Calculated densities of states near the Fermi level are given for 17 crystals of space group I4mm. The calculations used PBE and were run in FLEUR. Geometry relaxation had been carried out with PBEsol and was not repeated here. The column of mean atomic mass is included for reference and is determined by composition alone.

```
crystal      mean atomic mass (u)  DOS within 0.2 eV of the Fermi level (states/eV per atom)
AlCoNi                      48.20                                                      1.377
CoIrRu                     117.41                                                      1.232
ZrVHg                      114.25                                                      1.061
TiAlCo                      44.59                                                      0.940
In2Ni3Au                   100.45                                                      0.660
In2Ni3Ag                    85.60                                                      0.636
KLuIrO4                     67.18                                                      0.628
Al3FeCo2Ni2                 46.51                                                      0.523
TaCrN2                      65.24                                                      0.514
AlCoAg                      64.59                                                      0.470
MnAlMo                      59.29                                                      0.465
AlNiCu                      49.74                                                      0.448
MoSiC                       45.35                                                      0.406
Al3CuPt                     67.91                                                      0.300
GaMoAs                      80.20                                                      0.216
HfCrAlN3                    49.91                                                      0.171
MoSiGe                      65.55                                                      0.120
```

Of the crystals listed, AlCoNi has the highest density of states near the Fermi level, at 1.377 states/eV per atom, and MoSiGe the lowest, at 0.120 states/eV per atom. No clear relation between the density of states near the Fermi level and the mean atomic mass is apparent in this table. A mean density of states near the Fermi level of 0.908 states/eV per atom is found for the 5 crystals that contain cobalt, and one of 0.469 states/eV per atom for the rest.